**A table of maximum shift of a host atom, outward shift of the neighbours and maximum gap near the Fermi level for point defects in crystals that contain zinc**

Here we have 11 point defects in crystals that contain zinc. For each one the table gives the maximum shift of a host atom, outward shift of the neighbours and maximum gap near the Fermi level. These are calculated values, from PBEsol runs in the unnamed plane-wave code.

```
crystal      crystal structure                                                defect  max. shift of a host atom (Å)  mean outward shift of neighbours (Å)  max. gap near the Fermi level (eV)
ZnSe2O5                   Pbcn                          Se vacancy, cell of 31 atoms                           1.25                                  0.34                                 3.0
Mg2Zn3S5                   R3m     Mg-on-Zn antisite (site 3 of 3), cell of 30 atoms                           0.09                                  0.09                                 2.4
Mg2ZnO3                  P-3m1            O vacancy (next to 6 Mg), cell of 23 atoms                           0.01                                  0.01                                 1.1
MgZnO2                     R3m   O vacancy (next to 3 Mg and 1 Zn), cell of 27 atoms                           0.27                                 -0.06                                 1.9
Sc3Zn2InO8                  Cm             O vacancy (site 5 of 8), cell of 27 atoms                           0.30                                 -0.07                                 1.5
Zn2CdTe2S                   Cm  Te vacancy (next to 2 Cd and 2 Zn), cell of 35 atoms                           0.78                                 -0.13                                 1.1
Zn5Te3S2                   R3m     Zn-on-Te antisite (site 3 of 3), cell of 30 atoms                           0.81                                 -0.17                                 0.4
ZnHg2Te3                    C2                   Zn-on-Hg antisite, cell of 24 atoms                           0.22                                 -0.19                                 0.3
ZnCdTeSe                    Cm  Se vacancy (next to 3 Cd and 1 Zn), cell of 23 atoms                           0.95                                 -0.22                                 0.3
MgZn6Te2Se5                R3m            Se vacancy (site 5 of 5), cell of 41 atoms                           0.74                                 -0.27                                 0.2
Zn2Cd3Se2S3                R3m  Se vacancy (next to 3 Cd and 1 Zn), cell of 29 atoms                           0.59                                 -0.37                                 1.1
```

In this table, knowing the maximum shift of a host atom of a crystal tells you little about its outward shift of the neighbours. The two are not clearly linked. For the Se vacancy in ZnSe2O5 the maximum shift of a host atom is 1.25 Å. No crystal in the table goes above that. For the O vacancy in Mg2ZnO3 it is 0.01 Å, and none goes below. The mean maximum shift of a host atom is 0.88 Å for the 4 crystals that contain selenium. It is 0.35 Å for the others in the table.